### Calculated Poisson's ratio and density of crystals that contain germanium

All entries in the table come from PET-OMAD-S calculations in UPET and give the Poisson's ratio and density of 21 crystals that contain germanium. The calculations say nothing about whether every one of these crystals can be made. Some are purely hypothetical.

<table>
<tr><th>crystal</th><th>Poisson's ratio</th><th>density (g/cm³)</th></tr>
<tr><td>SiGeSe2S2 (C2)</td><td>0.24</td><td>3.7</td></tr>
<tr><td>Ge8TeSe7 (C2/m)</td><td>0.28</td><td>5.9</td></tr>
<tr><td>GeSn2Pb4C (P3m1)</td><td>0.40</td><td>7.6</td></tr>
<tr><td>HfGeSe (P4/nmm)</td><td>0.25</td><td>10.0</td></tr>
<tr><td>Ti3TaGe2 (I4mm)</td><td>0.33</td><td>8.2</td></tr>
<tr><td>MgZnGe2As4 (I-4)</td><td>0.30</td><td>4.7</td></tr>
<tr><td>SrZnCuGe2 (I-4m2)</td><td>0.28</td><td>6.4</td></tr>
<tr><td>CsGeBr3 (R3m)</td><td>0.22</td><td>4.4</td></tr>
<tr><td>NbSi3Ge2C2 (Cm)</td><td>0.27</td><td>5.0</td></tr>
<tr><td>PdGe (Pnma)</td><td>0.35</td><td>9.4</td></tr>
<tr><td>HfGeN2 (P4/mmm)</td><td>0.30</td><td>10.1</td></tr>
<tr><td>GeSnO3 (cubic perovskite)</td><td>0.32</td><td>6.2</td></tr>
<tr><td>Cd2SiGeAs2P2 (C2)</td><td>0.30</td><td>4.9</td></tr>
<tr><td>Si9Ge2Sn (Cm)</td><td>0.27</td><td>3.3</td></tr>
<tr><td>PdPt3SiGe3 (I4mm)</td><td>0.37</td><td>12.7</td></tr>
<tr><td>Si7Ge5 (P3m1)</td><td>0.25</td><td>3.7</td></tr>
<tr><td>KGeSb (P6_3mc)</td><td>0.26</td><td>4.1</td></tr>
<tr><td>Zr4Pt7Ge6 (Im-3m)</td><td>0.39</td><td>12.8</td></tr>
<tr><td>PtGe (zinc blende)</td><td>0.49</td><td>10.5</td></tr>
<tr><td>Hf3Ge (Pm-3n)</td><td>0.30</td><td>13.0</td></tr>
<tr><td>CaGe2 (R-3m)</td><td>0.20</td><td>4.4</td></tr>
</table>

Crystals with a higher density tend to have a higher Poisson's ratio as well. The trend does not hold for HfGeSe and MgZnGe2As4, among others: HfGeSe has the higher density of the two (10.0 g/cm³ against 4.7 g/cm³) but a lower Poisson's ratio (0.25 against 0.30). Si9Ge2Sn sits at the bottom of the density range with 3.3 g/cm³, and Hf3Ge at the top with 13.0 g/cm³. A mean density of 12.0 g/cm³ holds for the 3 crystals that contain platinum, compared with 6.4 g/cm³ for the remaining ones.